A table of volume per atom, minimum optical phonon frequency and shear modulus for crystals of four elements

I calculated the volume per atom, minimum optical phonon frequency and shear modulus of 8 crystals of four elements with PET-OMat-S. The program used was UPET. The results are collected in the table.

```
crystal               volume per atom (Å³)  min. optical phonon at Γ (cm⁻¹)  shear modulus (GPa)
Ti2TaAlC2 (P6_3/mmc)                  13.1                            53.98                122.4
Hf2W2CN3 (P-6m2)                      11.2                            75.56                149.6
ZnFeNiAg (Pmm2)                       13.6                            87.88                 42.5
Ti3PtSi3Ge (Pm)                       16.2                            94.81                 49.9
Cd2Co3Ni3N2 (P-4m2)                   11.5                            97.24                 75.3
NiPd2RuSi4 (Pm)                       13.9                           112.26                 74.9
LiMgPdSn (F-43m)                      17.2                           122.29                 32.5
TaNb2CN2 (C2)                         11.2                           219.28                196.9
```

I split the table into two groups. The 3 crystals that contain nitrogen have a mean volume per atom of 11.3 Å³. For the rest, the mean is 14.8 Å³. In most cases, a higher shear modulus goes with a smaller volume per atom. The trend does not hold for Ti2TaAlC2 and Cd2Co3Ni3N2. Ti2TaAlC2 has a shear modulus of 122.4 GPa, while Cd2Co3Ni3N2 has 75.3 GPa. However, Ti2TaAlC2 has a volume per atom of 13.1 Å³, which is larger than the 11.5 Å³ of Cd2Co3Ni3N2.